### Crystals of four elements: volume per atom, maximum zone-centre phonon frequency without LO shift, minimum optical phonon frequency and formation energy from calculations

What you see in the table are the volume per atom, maximum zone-centre phonon frequency without LO shift, minimum optical phonon frequency and formation energy of 7 crystals of four elements, calculated with PBEsol using GPAW.

\begin{tabular}{lrrrr}
\hline
crystal & volume per atom (Å³) & max. phonon at Γ, no LO shift (cm⁻¹) & min. optical phonon at Γ (cm⁻¹) & formation energy (eV/atom) \\
\hline
InCdBiTe (R3m) & 35.796 & 152.54 & 25 & -0.14 \\
SrCdAsI (Pmm2) & 40.517 & 236.28 & 17 & -0.73 \\
TiZnCu2S4 (I-42m) & 18.452 & 411.85 & 69 & -0.77 \\
InCd2AuSe4 (I-42m) & 27.564 & 204.26 & 14 & -0.41 \\
RbSr2AsI2 (P-6m2) & 38.189 & 169.30 & 42 & -1.47 \\
LiGaAgPt (F-43m) & 14.828 & 360.27 & 134 & -0.43 \\
CaTaNO2 (P4/mmm) & 12.750 & 657.98 & -288 & -2.33 \\
\hline
\end{tabular}

If you sort by volume per atom, the maximum zone-centre phonon frequency without LO shift tends to drop as you go along. It is a tendency, not a strict rule. Not every pair fits. For SrCdAsI the volume per atom is 40.517 Å³ and for InCdBiTe it is 35.796 Å³, so SrCdAsI is ahead there. Its maximum zone-centre phonon frequency without LO shift, however, is higher: 236.28 cm⁻¹ for SrCdAsI, 152.54 cm⁻¹ for InCdBiTe.

Look at the signs first. Imaginary phonon frequencies get printed as negative numbers, so a minus sign in this table means the crystal isn't stable in this arrangement.